For 15 films that contain indium, the table gives the mean nearest-neighbour distance and surface energy as calculated with PET-OMat-S in UPET.

```json
[
  {"crystal": "In2Ni(100)", "crystal structure": "I4/mcm", "film": "9.5 Å", "mean nearest-neighbour distance (Å)": 2.6508, "surface energy (J/m²)": 0.75},
  {"crystal": "Al2In3As4P(010)", "crystal structure": "Cm", "film": "8.4 Å", "mean nearest-neighbour distance (Å)": 2.4884, "surface energy (J/m²)": 0.55},
  {"crystal": "Ba4In2Te2S5(100)", "crystal structure": "P4/mbm", "film": "8.5 Å", "mean nearest-neighbour distance (Å)": 2.7649, "surface energy (J/m²)": 0.34},
  {"crystal": "InSn(010)", "crystal structure": "C2/m", "film": "5.7 Å", "mean nearest-neighbour distance (Å)": 2.9631, "surface energy (J/m²)": 0.29},
  {"crystal": "ZnIn2(101)", "crystal structure": "I4/mcm", "film": "10.9 Å", "mean nearest-neighbour distance (Å)": 2.8678, "surface energy (J/m²)": 0.39},
  {"crystal": "Al2GaInN4(100)", "crystal structure": "I-4", "film": "11.4 Å", "mean nearest-neighbour distance (Å)": 1.8947, "surface energy (J/m²)": 2.40},
  {"crystal": "InCuAuSb(11-20)", "crystal structure": "P3m1", "film": "4.3 Å", "mean nearest-neighbour distance (Å)": 2.6487, "surface energy (J/m²)": 0.59},
  {"crystal": "In2Bi(11-20)", "crystal structure": "P6_3/mmc", "film": "8.3 Å", "mean nearest-neighbour distance (Å)": 3.1762, "surface energy (J/m²)": 0.28},
  {"crystal": "In5SbP4(100)", "crystal structure": "I-4m2", "film": "8.5 Å", "mean nearest-neighbour distance (Å)": 2.5924, "surface energy (J/m²)": 0.48},
  {"crystal": "AlGa2In2P5(11-20)", "crystal structure": "R3m", "film": "7.9 Å", "mean nearest-neighbour distance (Å)": 2.3965, "surface energy (J/m²)": 0.63},
  {"crystal": "Al2In3P5(11-20)", "crystal structure": "R3m", "film": "4.0 Å", "mean nearest-neighbour distance (Å)": 2.4150, "surface energy (J/m²)": 0.52},
  {"crystal": "InN(110)", "crystal structure": "zinc blende", "film": "5.4 Å", "mean nearest-neighbour distance (Å)": 2.1154, "surface energy (J/m²)": 1.33},
  {"crystal": "In2O3(0001)", "crystal structure": "R-3c", "film": "7.3 Å", "mean nearest-neighbour distance (Å)": 2.0895, "surface energy (J/m²)": 0.99},
  {"crystal": "Al2GaIn2P5(11-20)", "crystal structure": "R3m", "film": "6.0 Å", "mean nearest-neighbour distance (Å)": 2.3952, "surface energy (J/m²)": 0.72},
  {"crystal": "AlIn2Sb3(100)", "crystal structure": "I-4m2", "film": "6.8 Å", "mean nearest-neighbour distance (Å)": 2.7883, "surface energy (J/m²)": 0.42}
]
```

Al2GaInN4(100) has the highest surface energy in the table, 2.40 J/m², and In2Bi(11-20) has the lowest surface energy, 0.28 J/m². Crystals with a larger mean nearest-neighbour distance mostly have a lower surface energy. In2Ni(100) and Al2In3P5(11-20) break the tendency. The mean nearest-neighbour distance is larger for In2Ni(100) (2.6508 Å, against 2.4150 Å), while the surface energy is higher for In2Ni(100) (0.75 J/m², against 0.52 J/m²). If we take the 3 crystals that contain gallium, their surface energy averages 1.25 J/m². The rest average 0.58 J/m².